Crystals of space group P6/mmm that contain zinc: mean nearest-neighbour distance, lattice parameter c and density of states near the Fermi level

We calculated the mean nearest-neighbour distance, lattice parameter c and density of states near the Fermi level of 6 crystals of space group P6/mmm that contain zinc with PBE, using SIESTA, and collect the values below. The mean atomic mass column is computed from the chemical formula alone.

```
crystal   mean nearest-neighbour distance (Å)   c (Å)  DOS within 0.2 eV of the Fermi level (states/eV per atom)  mean atomic mass (u)
YZn5                                   2.6661  4.1851                                                       0.32                 69.30
CaZn2                                  2.7834  3.6915                                                       0.63                 56.95
SrZn5                                  2.7015  4.1838                                                       0.37                 69.09
CaZn5                                  2.6557  4.1487                                                       0.33                 61.16
LaZn5                                  2.6992  4.2104                                                       0.39                 77.63
LaZn3Si2                               2.7014  4.0454                                                       0.46                 65.20
```

At the top of the mean nearest-neighbour distance range stands CaZn2 with 2.7834 Å. At the bottom stands CaZn5 with 2.6557 Å. The mean nearest-neighbour distance and the density of states near the Fermi level tend to move together. Where the mean nearest-neighbour distance is larger, the density of states near the Fermi level is mostly higher too. Compare YZn5 and CaZn5: the mean nearest-neighbour distance is 2.6661 Å for YZn5 and 2.6557 Å for CaZn5, while the density of states near the Fermi level is 0.32 states/eV per atom and 0.33 states/eV per atom. Against the tendency, the density of states near the Fermi level of YZn5 is lower.